## How point defects in crystals that contain rubidium compare in distance to the site's neighbours, change in volume per atom and maximum gap near the Fermi level

The table below lists the distance to the site's neighbours, change in volume per atom and maximum gap near the Fermi level of 7 point defects in crystals that contain rubidium, all calculated with PBEsol in VASP 6.6.1.

```
crystal    crystal structure                      defect  mean distance to neighbours (Å)  change in volume (%)  max. gap near the Fermi level (eV)
RbCaF3      cubic perovskite  Ra-doped, cell of 35 atoms                            2.985                  1.81                               6.266
RbKH2                 P4/mmm                       25% O                            3.111                 -4.85                               3.400
RbMgH3      cubic perovskite   K-doped, cell of 40 atoms                            2.846                 -0.80                               2.150
RbLi2H3                P-3m1                      25% Mg                            2.186                  4.06                               1.836
Rb2PtCl6               Fm-3m  Ba-doped, cell of 36 atoms                            3.355                 -2.69                               1.651
Rb2PdCl6               Fm-3m   K-doped, cell of 36 atoms                            3.450                 -0.69                               1.188
Rb2SI3Br3                R3m                      25% Sr                            3.688                  0.69                               0.474
```

No crystal in the table exceeds the maximum gap near the Fermi level of Ra-doped RbCaF3, at 6.266 eV, and none falls below that of Rb2SI3Br3 with 25% Sr, at 0.474 eV. Crystals with a larger maximum gap near the Fermi level tend to have a smaller distance to the site's neighbours, though not in every case. Compare Ra-doped RbCaF3 with RbLi2H3 with 25% Mg. Ra-doped RbCaF3 has a larger maximum gap near the Fermi level, 6.266 eV against 1.836 eV, and still its distance to the site's neighbours, at 2.985 Å, is larger than that of RbLi2H3 with 25% Mg, at 2.186 Å.